The table covers 9 crystals of space group P4mm that contain copper. For each one it lists the lattice parameter a and formation energy, as calculated in CP2K with PBE.

```
crystal,a (Å),formation energy (eV/atom)
BaSrCuTeO2,4.1081,-1.7023
CuBiO2,4.0875,-0.6466
Al2CuPt,3.3510,-0.5674
Ti3Ta2CuRu4,3.0929,-0.4795
SrZrCu4Si4,3.9846,-0.3274
MnAlCoCu,2.9602,-0.2136
Al9CuAgIr,3.9602,-0.1363
TaAlCu2,2.8417,-0.1192
TaCuW2,3.2338,0.1616
```

Of all the crystals listed, BaSrCuTeO2 has the largest lattice parameter a (4.1081 Å) and TaAlCu2 the smallest (2.8417 Å). As a rule, the crystals with a higher formation energy have a smaller lattice parameter a, though the rule is not strict. Al9CuAgIr and Ti3Ta2CuRu4 run against this: Al9CuAgIr has the higher formation energy (-0.1363 eV/atom against -0.4795 eV/atom), yet its lattice parameter a is larger (3.9602 Å against 3.0929 Å). The mean lattice parameter a is 3.0561 Å for the 3 crystals that contain tantalum and 3.7419 Å for all the others.